Summary of distance to the site's neighbours and change in volume per atom for point defects in crystals that contain sulfur

This memo covers 12 point defects in crystals that contain sulfur. Their distance to the site's neighbours and change in volume per atom were calculated with UPET using PET-OMat-S+D3(BJ), and the results are tabulated below.

| crystal | crystal structure | defect | mean distance to neighbours (Å) | change in volume (%) |
|---|---|---|---|---|
| HfS2 | CdI2 type | Bi-doped, cell of 27 atoms | 2.73 | 2.75 |
| BiS2 | C2/m | I-doped, cell of 36 atoms | 2.88 | 2.38 |
| Zr2Sn2SeS7 | P3m1 | 14.3% Br | 2.79 | 1.29 |
| Hf3SeS5 | P3m1 | As-doped, cell of 36 atoms | 2.63 | 0.35 |
| Ga3InSe3S | P3m1 | Ge-doped, cell of 32 atoms | 2.43 | 0.25 |
| ZnHgSeS | P3m1 | Al-doped, cell of 36 atoms | 2.39 | 0.22 |
| PtSn2Se2S4 | P3m1 | 25% Sb | 2.63 | 0.06 |
| Cu2SnS3 | Cc | 5.56% P | 2.35 | -0.15 |
| W2Mo3Se7S3 | Cm | P-doped, cell of 30 atoms | 2.44 | -0.32 |
| MgZn2SeS2 | P3m1 | P-doped, +1.5% biaxial strain in the (0001) plane, cell of 24 atoms | 2.31 | -0.52 |
| MoSeS | P-6m2 | 12.5% P | 2.45 | -0.78 |
| GaIn3Se2S2 | P3m1 | 8.33% Ge | 2.40 | -0.96 |

The change in volume per atom ranges from -0.96 % for GaIn3Se2S2 with 8.33% Ge to 2.75 % for Bi-doped HfS2. The data suggest that the change in volume per atom is generally larger for crystals with a larger distance to the site's neighbours.

This does not hold for every pair. MoSeS with 12.5% P has the larger distance to the site's neighbours (2.45 Å against 2.39 Å for Al-doped ZnHgSeS), yet its change in volume per atom is smaller: -0.78 % against 0.22 %. Another departure from the trend is seen with PtSn2Se2S4 with 25% Sb and Ge-doped Ga3InSe3S. The distance to the site's neighbours of PtSn2Se2S4 with 25% Sb is larger than that of Ge-doped Ga3InSe3S (2.63 Å against 2.43 Å), but the change in volume per atom of PtSn2Se2S4 with 25% Sb is smaller, at 0.06 % compared with 0.25 %. The 9 crystals that contain selenium have a mean change in volume per atom of -0.05 %, against 1.66 % for the remainder.